The following values of minimum optical phonon frequency and maximum zone-centre phonon frequency without LO shift were calculated for 17 crystals of space group Fd-3m with PET-OMat-S, using UPET 0.3.1.

```
crystal  min. optical phonon at Γ (cm⁻¹)  max. phonon at Γ, no LO shift (cm⁻¹)
NaRhO2                             166.9                                518.12
LiZn                               139.3                                391.00
Zn3O4                              114.4                                558.60
LiIn                               113.3                                254.82
LiRhO2                             111.5                                502.61
PtS2                                93.8                                345.31
MgZn                                93.6                                258.39
CdCu                                93.4                                157.08
ZnAl                                82.5                                201.65
SnS2                                65.7                                306.19
NaAu                                48.7                                189.48
Pt3S4                              -31.6                                398.01
Al3O4                              -50.4                                615.09
Ru3O4                              -80.4                                532.36
NaSb                              -109.0                                144.22
La2V2O7                           -237.2                                671.20
RbMo2O6                           -985.4                                505.12
```

The minimum optical phonon frequency ranges from -985.4 cm⁻¹ for RbMo2O6 to 166.9 cm⁻¹ for NaRhO2. The maximum zone-centre phonon frequency without LO shift and the minimum optical phonon frequency show no clear relation in this table. Phonon frequencies listed with a negative sign are imaginary. A structure that has such a mode is not stable in the form considered here.